Calculations with PET-OMat-S in UPET 0.3.1 yield the elastic constant C13, Young's modulus and bulk modulus for 11 crystals of space group I4/mmm. These values make up the table.

```
crystal     C13 (GPa)  Young's modulus (GPa)  bulk modulus (GPa)
TaNb2W5        181.71                    225                 248
Mn2Al          147.30                    322                 204
TaNb4N5        145.77                    238                 289
InNi3          141.79                    142                 156
Fe4Ni3Pt       135.56                    234                 171
Cu8Pt          131.53                    139                 153
Co3Ni2Si10     129.49                    145                 155
Ga2Fe9Si       118.52                    147                 128
ScPd7As2       117.77                    115                 135
Zr3CN2         111.26                    370                 232
ZrAl3           56.00                    182                 100
```

The elastic constant C13 ranges from 56.00 GPa for ZrAl3 to 181.71 GPa for TaNb2W5. Crystals with a higher bulk modulus tend to have a higher elastic constant C13 as well. One exception is Zr3CN2. Its bulk modulus of 232 GPa exceeds the 153 GPa of Cu8Pt, but its elastic constant C13 (111.26 GPa) is lower than that of Cu8Pt (131.53 GPa).